The values in the table below are the maximum atomic spin moment and Fermi velocity of 7 crystals of the CdI2 type, calculated with LDA using FLEUR. The crystal structures themselves had been relaxed beforehand with PBEsol.

| crystal | max. spin moment of an atom (μB) | mean Fermi velocity (×10⁵ m/s) |
|---|---|---|
| Co2Pt | 1.739 | 4.0 |
| CoIr2 | 1.277 | 4.5 |
| Co2Cu | 1.549 | 3.2 |
| Co2Rh | 1.607 | 2.9 |
| Fe2Ni | 2.164 | 2.4 |
| NiPt2 | 0.734 | 3.2 |
| Ni2Rh | 0.581 | 2.5 |

- The Fermi velocity ranges from 2.4 ×10⁵ m/s for Fe2Ni up to 4.5 ×10⁵ m/s for CoIr2.
- As far as this table goes, the maximum atomic spin moment shows no clear dependence on the Fermi velocity.
- If you separate out the 3 crystals that contain nickel, their mean Fermi velocity is 2.7 ×10⁵ m/s, against 3.6 ×10⁵ m/s for the remaining ones.